### Calculated formation energy and density for crystals of two elements

Each row below is one of 17 crystals of two elements, with its formation energy and density as calculated by UPET 0.3.1 using PET-OMAD-S.

```
crystal  structure  formation energy (eV/atom)  density (g/cm³)
Zr3N4        I-43d                     -1.4702             5.23
TaN       wurtzite                     -0.8894            12.67
Hf3C2          R3m                     -0.8174            12.64
NbP      rock salt                     -0.6774             6.46
Pt3Si2       P-3m1                     -0.5645            13.57
Na3Sb     P6_3/mmc                     -0.4318             2.74
Ru2Si         Pnma                     -0.4284             9.93
YZn      CsCl type                     -0.3656             5.87
Ti3Sn     P6_3/mmc                     -0.3477             6.28
Ta2Be       I4/mcm                     -0.1530            14.20
TaW         P4/nmm                     -0.0628            18.23
InN            R3m                     -0.0103             6.89
In2Bi     P6_3/mmc                     -0.0030             8.69
InAg          R-3m                     -0.0006             9.30
SrCa5         C2/m                      0.0090             1.89
Hf2Ta3        C2/m                      0.0936            15.71
Sn9C            Cm                      0.2794             5.99
```

If you sort by formation energy, Sn9C comes out on top with 0.2794 eV/atom, while Zr3N4 sits at the bottom with -1.4702 eV/atom. The density does not follow the formation energy in any obvious pattern within this set. Although Na3Sb and Ru2Si match closely in formation energy, at -0.4318 eV/atom and -0.4284 eV/atom, they differ clearly in density, at 2.74 g/cm³ and 9.93 g/cm³.